## Worked example: the density and lattice parameter b of crystals of space group I2_12_12_1

Here we look at 7 crystals of space group I2_12_12_1. Their density and lattice parameter b, as listed below, are results of calculations with PET-MAD-S 1.6+D3(BJ), performed in UPET. Not every crystal in this list is known to be makeable. Calculations of this kind cannot decide that, and some of these crystals exist only on paper.

| crystal | density (g/cm³) | b (Å) |
|---|---|---|
| Al4AsP3 | 2.753 | 5.50 |
| In4AsP3 | 5.008 | 5.92 |
| ZnSnAsP | 5.112 | 5.73 |
| AlAgTeSe | 5.242 | 6.27 |
| InAgSeS | 5.407 | 6.14 |
| InAgTeS | 5.621 | 6.30 |
| InAgTeSe | 5.888 | 6.38 |

The density ranges from 2.753 g/cm³ for Al4AsP3 to 5.888 g/cm³ for InAgTeSe. There is a general tendency for the lattice parameter b to be larger where the density is higher. The trend does not hold for ZnSnAsP and In4AsP3. Although the density of ZnSnAsP is higher (5.112 g/cm³ compared with 5.008 g/cm³), its lattice parameter b of 5.73 Å is smaller than the 5.92 Å of In4AsP3. The 3 crystals that contain phosphorus have a mean density of 4.291 g/cm³, while the others have a mean of 5.540 g/cm³.